## Substitution energy and density of states near the Fermi level in point defects in crystals that contain titanium

Below are 15 point defects in crystals that contain titanium. For each, the table gives substitution energy and density of states near the Fermi level, calculated with PBE in the unnamed plane-wave code.

\begin{tabular}{lrrrr}
\hline
crystal & crystal structure & defect & substitution energy (eV) & DOS within 0.4 eV of the Fermi level (states/eV per atom) \\
\hline
HfTiSi4 & C2/m & Sc-doped, cell of 36 atoms & -0.1 & 0.26 \\
TiTa3C4 & Pmmm & Nb-doped, cell of 32 atoms & 0.1 & 0.31 \\
TiTaSi4 & F222 & Mo-doped, cell of 36 atoms & 0.8 & 0.32 \\
TiSi2 & Fddd & As-doped, +2.4\% biaxial strain in the (001) plane, cell of 36 atoms & -0.1 & 0.35 \\
Zr2HfTiSi4 & Pm & Sc-doped, cell of 32 atoms & 0.3 & 0.36 \\
HfTiSbP & P6\_3mc & Cl-doped, cell of 32 atoms & 2.0 & 0.38 \\
HfTi4N5 & R-3m & W-doped, cell of 40 atoms & 3.1 & 0.41 \\
TiSi & Pnma & As-doped, cell of 32 atoms & 0.4 & 0.43 \\
TiW7 & P2/m & Zr-doped, cell of 32 atoms & 0.8 & 0.50 \\
TiPt3Si4 & Pm & As-doped, cell of 32 atoms & 0.4 & 0.51 \\
Ti4Mo4C5 & Cm & Hf-doped, cell of 26 atoms & 0.1 & 0.52 \\
MgTiSnTe4 & – & Al-doped, sheet, cell of 28 atoms & 0.2 & 0.53 \\
Ti2SiGe & Pmmm & Al-doped, −1.2\% biaxial strain in the (100) plane, cell of 32 atoms & 0.1 & 0.67 \\
TiPt & Pmma & Co-doped, cell of 32 atoms & 1.3 & 1.04 \\
Ti & Cmmm & Hf-doped, +3\% biaxial strain in the (10-10) plane, cell of 36 atoms & -0.1 & 1.21 \\
\hline
\end{tabular}

Substitution energy and density of states near the Fermi level do not follow each other in any clear way in this set. Split the table in two. The 4 crystals that contain hafnium average 1.3 eV in substitution energy, the others 0.4 eV. All defects here are neutral. Energies refer to atoms exchanged with the pure elements.